## Films that contain aluminium and their electron affinity, minimum direct gap and ionisation energy

We have now calculated the electron affinity, minimum direct gap and ionisation energy for 7 films that contain aluminium, using PBE in Quantum ESPRESSO 7.5, and the results are collected in the table. All geometries come from an earlier relaxation with PBEsol.

| crystal | crystal structure | film | electron affinity (eV) | minimum direct gap (eV) | ionisation energy (eV) |
|---|---|---|---|---|---|
| Al2TeC(11-20) | R3m | 7.3 Å | 3.8 | 0.903 | 4.65 |
| AlSb(110) | – | 13 Å, Sb at the surface | 4.2 | 1.233 | 4.82 |
| AlGaInAs3(100) | Imm2 | 8.2 Å | 4.0 | 1.138 | 4.96 |
| AlAs(110) | – | 14 Å, As at the surface | 4.5 | 1.374 | 5.32 |
| Al2InP3(010) | Imm2 | 17.8 Å | 4.5 | 1.657 | 5.50 |
| Al2O3(0001) | – | 11 Å, Al at the surface | 1.7 | 4.851 | 6.57 |
| AlCoO3(0001) | R-3 | 8.6 Å | 5.5 | 1.388 | 6.85 |

On the whole, the ionisation energy follows the minimum direct gap upward, although some crystals may not fit the trend. Compare AlSb(110) with AlGaInAs3(100). The minimum direct gap is larger for AlSb(110) (1.233 eV against 1.138 eV), but the ionisation energy of AlSb(110) is lower (4.82 eV against 4.96 eV).